This table lists the band gaps of 14 crystals that contain indium. The values were calculated with HSEsol in VASP 6.6.1. A relaxation with PBEsol was done first. The calculations here use the resulting structures. The mean atomic mass follows from the formula alone. No calculation was needed for it.

| crystal | structure | mean atomic mass (u) | band gap (eV) |
|---|---|---|---|
| AlInSbAs | P3m1 | 84.62 | 0.65 |
| Al3Ga2InAs6 | Cm | 65.40 | 1.46 |
| GaIn3As4 | P-4m2 | 89.23 | 0.44 |
| Ga2InBiO6 | P-3m1 | 55.92 | 1.97 |
| ScAl3In2N6 | P3m1 | 36.63 | 1.76 |
| GaInSb2 | Ima2 | 107.02 | 0.26 |
| InAs | Cmcm | 94.87 | 0.00 |
| Na2Li2VInO6 | Cm | 26.80 | 4.03 |
| GaIn2As3 | I-4m2 | 87.35 | 0.52 |
| Al3InN4 | P3m1 | 31.47 | 2.56 |
| In4SbAs3 | P-43m | 100.73 | 0.16 |
| YAl2Ga2InN6 | Cm | 40.10 | 2.72 |
| AlIn2Sb2As | P3m1 | 95.84 | 0.17 |
| Ba2NbInO6 | Fm-3m | 57.84 | 5.16 |

Ba2NbInO6 has a band gap of 5.16 eV. This is the largest band gap in the table. InAs has the smallest band gap, at 0.00 eV. Crystals with a larger band gap tend to have a lower mean atomic mass. This is a general trend and not a strict rule.

Comparing GaInSb2 and InAs shows an exception. The band gap is larger for GaInSb2 (0.26 eV) than for InAs (0.00 eV). The mean atomic mass, however, is higher for GaInSb2 (107.02 u) than for InAs (94.87 u). Ba2NbInO6 and ScAl3In2N6 also do not follow the tendency. Of the two, Ba2NbInO6 has the larger band gap, 5.16 eV compared with 1.76 eV. Its mean atomic mass, however, is higher. It is 57.84 u for Ba2NbInO6 and 36.63 u for ScAl3In2N6. The mean band gap differs between two groups. It is 3.72 eV for the 3 crystals that contain oxygen. It is 0.97 eV for the others.